## Work function and density of states near the Fermi level across films with (10-10) faces

This covers 9 films with (10-10) faces. The work function and density of states near the Fermi level in the table were all obtained from PBE calculations in CP2K 2026.2. For the geometries, I used structures that had already been relaxed with PBEsol, a different method.

| crystal | crystal structure | film | work function (eV) | DOS within 0.2 eV of the Fermi level (states/eV per atom) |
|---|---|---|---|---|
| ZrTi2N3(10-10) | P-3m1 | 8.0 Å | 4.00 | 0.54 |
| ScHfSi(10-10) | P6_3/mmc | 4.0 Å | 2.98 | 1.50 |
| Ti2NbAl3(10-10) | P-3m1 | 15.6 Å | 4.00 | 0.78 |
| CoSn(10-10) | P6/mmm | 6.0 Å | 4.29 | 1.05 |
| MnSe(10-10) | NiAs type | 13.1 Å | 4.79 | 0.58 |
| TiN(10-10) | NiAs type | 5.0 Å | 3.20 | 0.38 |
| ZnNiSn2(10-10) | P-3m1 | 10.8 Å | 4.30 | 0.44 |
| Zr3CN2(10-10) | P-3m1 | 11.3 Å | 3.55 | 0.32 |
| AlIr2Si2(10-10) | P-3m1 | 3.6 Å | 4.96 | 0.74 |

At the top end for work function is AlIr2Si2(10-10) with 4.96 eV. At the bottom is ScHfSi(10-10) with 2.98 eV. Comparing the density of states near the Fermi level with the work function across the table, there is no clear pattern.